The numbers below are calculated, not measured: volume per atom and density for 9 crystals of space group P-6m2, obtained with PBEsol+D3 in SIESTA 5.4.2.

```
crystal    volume per atom (Å³)  density (g/cm³)
AlGaIn2O6                  11.3             6.20
GaInTe2                    32.0             5.70
AlGaAg2O4                  11.4             6.87
MgZnSe2                    23.2             4.43
MgZnO2                     11.1             4.54
Na3AgC2O6                  11.9             3.44
GaTe                       29.7             5.53
Sr2Au2AsP                  22.9             8.17
Ga2TeSe                    27.1             5.30
```

In this table I can't see any clear relation between volume per atom and density. It helps to keep one relation in mind: density equals mean atomic mass over volume per atom. In units of u and Å³, a factor of 1.6605 converts the result to g/cm³.